# Table of Fermi velocity, density of states near the Fermi level and formation energy for crystals of space group Pmm2 that contain phosphorus

10 crystals of space group Pmm2 that contain phosphorus listed. Their Fermi velocity, density of states near the Fermi level and formation energy were calculated with PBE, run in GPAW.

```json
[
  {"crystal": "GaSbAsP", "mean Fermi velocity (×10⁵ m/s)": 5.2, "DOS within 0.2 eV of the Fermi level (states/eV per atom)": 0.395, "formation energy (eV/atom)": 0.1031},
  {"crystal": "ZrMoPBr", "mean Fermi velocity (×10⁵ m/s)": 4.2, "DOS within 0.2 eV of the Fermi level (states/eV per atom)": 0.380, "formation energy (eV/atom)": -0.6016},
  {"crystal": "ZrWPBr", "mean Fermi velocity (×10⁵ m/s)": 4.9, "DOS within 0.2 eV of the Fermi level (states/eV per atom)": 0.326, "formation energy (eV/atom)": -0.4202},
  {"crystal": "AlSbAsP", "mean Fermi velocity (×10⁵ m/s)": 5.6, "DOS within 0.2 eV of the Fermi level (states/eV per atom)": 0.264, "formation energy (eV/atom)": 0.0089},
  {"crystal": "AlBSbP", "mean Fermi velocity (×10⁵ m/s)": 4.8, "DOS within 0.2 eV of the Fermi level (states/eV per atom)": 0.256, "formation energy (eV/atom)": 0.0910},
  {"crystal": "BP2N", "mean Fermi velocity (×10⁵ m/s)": 6.3, "DOS within 0.2 eV of the Fermi level (states/eV per atom)": 0.202, "formation energy (eV/atom)": 0.3496},
  {"crystal": "TaNbP2", "mean Fermi velocity (×10⁵ m/s)": 3.4, "DOS within 0.2 eV of the Fermi level (states/eV per atom)": 0.188, "formation energy (eV/atom)": -0.9986},
  {"crystal": "ZnGeSbP", "mean Fermi velocity (×10⁵ m/s)": 3.6, "DOS within 0.2 eV of the Fermi level (states/eV per atom)": 0.179, "formation energy (eV/atom)": -0.0489},
  {"crystal": "ZnPbSbP", "mean Fermi velocity (×10⁵ m/s)": 4.3, "DOS within 0.2 eV of the Fermi level (states/eV per atom)": 0.164, "formation energy (eV/atom)": 0.0459},
  {"crystal": "ZnSiSbP", "mean Fermi velocity (×10⁵ m/s)": 3.1, "DOS within 0.2 eV of the Fermi level (states/eV per atom)": 0.158, "formation energy (eV/atom)": -0.0510}
]
```

The formation energy of BP2N is the highest here, 0.3496 eV/atom. That of TaNbP2 is the lowest, -0.9986 eV/atom. Formation energy and Fermi velocity tend to rise together here. There are exceptions.

AlBSbP is an exception with respect to AlSbAsP. Its formation energy is higher (0.0910 eV/atom against 0.0089 eV/atom), but its Fermi velocity is lower (4.8 ×10⁵ m/s against 5.6 ×10⁵ m/s). ZnGeSbP and ZrWPBr are another exception. ZnGeSbP has the higher formation energy (-0.0489 eV/atom against -0.4202 eV/atom), but its Fermi velocity is lower (3.6 ×10⁵ m/s against 4.9 ×10⁵ m/s). Average formation energy: 0.0248 eV/atom over the 6 crystals that contain antimony, -0.4177 eV/atom over all others.